Calculated band gap and mean nearest-neighbour distance for crystals that contain magnesium

Let's start with the table. It has 9 crystals that contain magnesium, and the band gap and mean nearest-neighbour distance for each come from calculations with vdW-DF-C09 in SIESTA.

```
crystal          structure  band gap (eV)  mean nearest-neighbour distance (Å)
Y2Mg3Cd5              Amm2           0.00                                2.817
MgCdTe2               P3m1           1.39                                2.807
MgZn2O3               P3m1           1.37                                1.975
Mg10GeBi                C2           0.00                                3.088
Mg2CdCl6             P-31m           4.27                                2.537
Mg2Sn         antifluorite           0.00                                2.929
MgHgSe2                R3m           0.38                                2.608
MgTiS3                P4mm           0.54                                2.335
KMgF3     cubic perovskite           7.07                                2.173
```

A crystal with a larger band gap here usually has a smaller mean nearest-neighbour distance, though it isn't a strict rule. Against the trend, MgCdTe2 has a larger band gap than MgTiS3, 1.39 eV against 0.54 eV, and a mean nearest-neighbour distance that is larger, 2.807 Å against 2.335 Å. We can write down one more exception with Mg2CdCl6 and MgZn2O3. The band gap is larger for Mg2CdCl6, 4.27 eV compared with 1.37 eV for MgZn2O3. For mean nearest-neighbour distance, though, the value of Mg2CdCl6, 2.537 Å, is larger than the value of MgZn2O3, 1.975 Å. If you look at MgCdTe2 and MgZn2O3, the band gap is close, 1.39 eV versus 1.37 eV, but the mean nearest-neighbour distance is 2.807 Å versus 1.975 Å, which is a clear difference.